## Density and formation energy of crystals that contain platinum

For 17 crystals that contain platinum, we calculate the density and formation energy with PET-OMAD-S, running the calculations in UPET, and collect the results in the table below. The formula alone fixes the mean atomic mass, so this column is not a computed result.

```
crystal	density (g/cm³)	mean atomic mass (u)	formation energy (eV/atom)
PtIr (R-3m)	22.1	194	0.059
PdPt3 (Cmmm)	19.3	173	-0.036
TaPt2W5 (P-4m2)	19.7	186	-0.072
CuPt (WC type)	16.0	129	-0.141
Zn7Pt3 (Im-3m)	10.4	104	-0.248
PtMo6Si (Pm-3)	11.2	100	-0.282
CaCu4Pt (P-6m2)	9.0	82	-0.287
Nb6GaPt (Pm-3)	10.1	103	-0.332
ZnPtSn2 (P-3m1)	10.0	124	-0.360
Mg2TlHgPt2Si2 (P3m1)	9.5	112	-0.380
InPt2As (Pmn2_1)	13.6	145	-0.385
Pt4SiGe3 (I4mm)	13.8	128	-0.472
VPt2 (Immm)	17.3	147	-0.569
PdPtSiGe (Pc)	10.9	101	-0.601
PtIrSi2 (P2_1/m)	12.7	111	-0.773
LuScPt2Bi2 (R3m)	12.3	171	-0.952
HfPtSi (half-Heusler)	12.1	134	-1.046
```

PtIr has the highest density in the table, 22.1 g/cm³, while CaCu4Pt has the lowest, 9.0 g/cm³. Where the density is higher, the mean atomic mass tends to be higher too. Compare PtMo6Si with Mg2TlHgPt2Si2. The density is higher for PtMo6Si, 11.2 g/cm³ against 9.5 g/cm³, and still the mean atomic mass of PtMo6Si is lower: 100 u against 112 u. Although its atoms are heavier, Mg2TlHgPt2Si2 is less dense than PtMo6Si. Density equals mean atomic mass over volume per atom, and each atom of Mg2TlHgPt2Si2 occupies 19.657 Å³, compared with 14.805 Å³ in PtMo6Si. That extra room explains the difference.